Crystals of space group P4/mmm compared by band gaps

Tabulated are calculated band gaps (PBE+D3(BJ), Quantum ESPRESSO 7.5) for 7 crystals of space group P4/mmm. The calculations use structures previously relaxed with PBEsol. The mean atomic mass requires no calculation beyond the formula.

```
crystal   band gap (eV)  mean atomic mass (u)
K4HBr3            3.295                  49.6
Mg6SbPN2          1.194                  32.7
Ca6SbPN2          0.538                  42.1
Sr6SbPN2          0.338                  70.6
ZnCu              0.000                  64.5
SrCaSbI           0.000                  94.1
Ba6SbPN2          0.000                 100.5
```

Where the band gap is larger, the mean atomic mass is usually lower. One departure: K4HBr3 exceeds Mg6SbPN2 in band gap (3.295 eV against 1.194 eV), while its mean atomic mass of 49.6 u is higher than the 32.7 u of Mg6SbPN2. In the series Mg6SbPN2 1.194 eV, Ca6SbPN2 0.538 eV, Sr6SbPN2 0.338 eV, Ba6SbPN2 0.000 eV, the band gap decreases steadily.